# Calculated mean nearest-neighbour distance and band gap of films that contain phosphorus

Here you find 14 films that contain phosphorus with their mean nearest-neighbour distance and band gap, all calculated with PBEsol using SIESTA.

```
crystal          crystal structure                    film  mean nearest-neighbour distance (Å)  band gap (eV)
Ga2PN(11-20)                   R3m                   5.3 Å                               2.0277           0.69
CrP(100)                         –   8 Å, P at the surface                               2.2870           0.00
ZnCdPF(11-20)                P-6m2                   8.1 Å                               2.3255           0.87
GaInP2(11-20)                 P3m1                   4.0 Å                               2.3632           1.87
LaFe2BiP(101)                    –  7 Å, Bi at the surface                               2.4316           0.00
BaMn2AsP(101)                    –  7 Å, As at the surface                               2.4617           0.00
TaP(11-20)                 WC type                   8.3 Å                               2.4761           0.00
HfMoP2(010)                   Imm2                   6.8 Å                               2.4891           0.00
BaMn2SbP(101)                    –  7 Å, Sb at the surface                               2.4902           0.00
NbP(11-20)                 WC type                  11.5 Å                               2.4952           0.00
Li2AgP(0001)              P6_3/mmc                  11.5 Å                               2.5103           0.00
LuScPCl(11-20)                 R3m                   7.6 Å                               2.5805           0.00
CaIn2P2(11-20)            P6_3/mmc                   8.0 Å                               2.5848           0.33
Cs2TiPCl(11-20)              P-6m2                   6.4 Å                               2.9567           0.17
```

I find no clear connection between band gap and mean nearest-neighbour distance among these crystals.